Calculated density of states near the Fermi level, maximum shift of a host atom and defect formation energy of point defects in crystals that contain gallium

Calculations with PBEsol in VASP gave the density of states near the Fermi level, maximum shift of a host atom and defect formation energy of 8 point defects in crystals that contain gallium, which are listed in the table.

\begin{tabular}{lrrrrr}
\hline
crystal & crystal structure & defect & DOS within 0.4 eV of the Fermi level (states/eV per atom) & max. shift of a host atom (Å) & defect formation energy (eV) \\
\hline
Ga6AsN5 & P3m1 & Ga vacancy (site 6 of 6), cell of 35 atoms & 0.07 & 0.351 & -1.86 \\
AlGa3As2N2 & Cmm2 & N-on-As antisite, cell of 32 atoms & 0.11 & 0.395 & -1.03 \\
Al2Ga2PN3 & P3m1 & Li interstitial, cell of 33 atoms & 0.12 & 0.223 & 1.42 \\
GaIn2Sb3 & P3m1 & Sb-on-In antisite (site 1 of 2), cell of 24 atoms & 0.17 & 0.188 & 1.40 \\
AlGa7Au4 & Amm2 & Ga-on-Au antisite (next to 8 Ga), cell of 24 atoms & 0.31 & 0.045 & 0.79 \\
GaIn3Te4 & Pmmm & Te interstitial, cell of 33 atoms & 0.41 & 0.745 & 1.95 \\
GaInTe2 & R-3m & Te-on-In antisite, cell of 28 atoms & 0.42 & 0.068 & 0.74 \\
Ti2GaC & P6\_3/mmc & Ga vacancy, cell of 31 atoms & 0.47 & 0.032 & 2.89 \\
\hline
\end{tabular}

Where the density of states near the Fermi level was higher, the defect formation energy was usually higher too. An exception appeared between the Te-on-In antisite in GaInTe2 and the Li interstitial in Al2Ga2PN3. The density of states near the Fermi level was 0.42 states/eV per atom for the Te-on-In antisite in GaInTe2 and 0.12 states/eV per atom for the Li interstitial in Al2Ga2PN3, but the defect formation energy was 0.74 eV and 1.42 eV, so the defect formation energy of the Te-on-In antisite in GaInTe2 was lower. The Ga vacancy in Ti2GaC had the highest density of states near the Fermi level, at 0.47 states/eV per atom, and the Ga vacancy in Ga6AsN5 the lowest, at 0.07 states/eV per atom.

The defect energies assumed neutral defects and exchange of atoms with the pure elements.